The calculations cover 11 films that contain tellurium. They were run with PBEsol in GPAW 26.7.0. The table collects the resulting ionisation energy, mean nearest-neighbour distance, surface energy and minimum direct gap.

```
crystal	crystal structure	film	ionisation energy (eV)	mean nearest-neighbour distance (Å)	surface energy (J/m²)	minimum direct gap (eV)
CsInTe3(010)	P2_1/c	13.3 Å	4.3	2.99	0.1	1.22
BaTe(110)	rock salt	4.9 Å	4.4	3.29	0.5	2.38
ZnHgTeSe(11-20)	R3m	6.4 Å	5.3	2.53	0.2	1.21
PbTe(001)	rock salt	9.6 Å	4.5	3.13	0.3	0.74
CdTe(110)	zinc blende	11.5 Å	5.2	2.77	0.3	1.31
HgTe(10-10)	wurtzite	12.0 Å	4.9	2.77	0.2	0.42
GeSnTeSe(11-20)	R3m	8.3 Å	4.7	2.68	0.3	0.68
BaAl2Te4(100)	I422	8.5 Å	5.5	2.75	0.2	2.05
Sn2TeS(11-20)	R-3m	4.3 Å	4.8	2.70	0.2	1.32
NbBiTe4(100)	Pmn2_1	5.7 Å	4.9	2.74	0.4	0.43
TeSe5(100)	C2	10.5 Å	5.7	2.47	0.4	0.87
```

The highest ionisation energy in the table is that of TeSe5(100). The lowest is that of CsInTe3(010). The mean nearest-neighbour distance and the ionisation energy tend to move in opposite directions. A larger mean nearest-neighbour distance mostly comes with a lower ionisation energy. An exception appears with CdTe(110) and GeSnTeSe(11-20). Of the two, CdTe(110) has the larger mean nearest-neighbour distance: 2.77 Å versus 2.68 Å. Its ionisation energy, however, is higher: 5.2 eV versus 4.7 eV. Consider the 3 crystals that contain selenium. Their ionisation energy averages 5.2 eV. For all other crystals, the average is 4.8 eV.